## Mean nearest-neighbour distance, interlayer binding energy and layer spacing for sheets that contain sulfur: calculated values

Listed below are 9 sheets that contain sulfur with their mean nearest-neighbour distance, interlayer binding energy and layer spacing. All values were calculated with PET-MAD-S 1.6+D3(BJ) in UPET.

```
crystal                          form  mean nearest-neighbour distance (Å)  binding energy of the two layers (J/m²)  layer spacing (Å)
GaS                parallel, S over S                               2.3280                                    0.173             8.3208
PtS2               parallel, S over S                               2.3894                                    0.224             6.0616
MoS2        parallel, S over a hollow                               2.4040                                    0.441             6.1609
WS2      turned 180°, S over a hollow                               2.4081                                    0.489             6.1231
HfS2               parallel, S over S                               2.5406                                    0.222             6.3868
HfSeS           turned 180°, S over S                               2.5839                                    0.328             6.0544
ZrSeS          turned 180°, Se over S                               2.6075                                    0.236             6.5387
SnSeS         turned 180°, Se over Se                               2.6282                                    0.285             6.0578
Bi2Te2S       turned 180°, Te over Te                               3.0124                                    0.185            11.0863
```

The interlayer binding energy and the layer spacing broadly run in opposite directions: the crystals with a higher interlayer binding energy mostly have a smaller layer spacing. An exception is seen with MoS2 and PtS2: MoS2 has the higher interlayer binding energy (0.441 J/m² against 0.224 J/m²), yet its layer spacing (6.1609 Å) is larger than that of PtS2 (6.0616 Å). WS2 and HfSeS also depart from the tendency. Of the two, the higher interlayer binding energy belongs to WS2 (0.489 J/m² versus 0.328 J/m²), whereas the layer spacing of WS2, 6.1231 Å, is larger than the 6.0544 Å of HfSeS. Of all crystals listed, WS2 has the highest interlayer binding energy, at 0.489 J/m², and GaS the lowest, at 0.173 J/m².